The table lists density of states near the Fermi level, lattice parameter c and product of resistivity and mean free path for 7 crystals of space group P-4m2, calculated with PBE in VASP.

```
crystal  DOS within 0.2 eV of the Fermi level (states/eV per atom)   c (Å)  resistivity × mean free path (×10⁻¹⁶ Ω m²)
TaSiC2                                                        0.53  4.7914                                        10.8
TiAlN2                                                        0.59  4.5176                                        12.1
WSiC2                                                         0.70  4.7973                                         7.6
MoSiC2                                                        0.70  4.8095                                         8.1
TiAlP2                                                        0.77  5.7220                                        21.8
TiAlAs2                                                       0.79  5.9543                                        26.3
TiAlSb2                                                       0.93  6.4675                                        36.5
```

A larger product of resistivity and mean free path is mostly found in crystals whose density of states near the Fermi level is higher. Compare WSiC2 and TaSiC2: the density of states near the Fermi level is higher for WSiC2 (0.70 states/eV per atom, against 0.53 states/eV per atom), but the product of resistivity and mean free path is smaller (7.6 ×10⁻¹⁶ Ω m², against 10.8 ×10⁻¹⁶ Ω m²).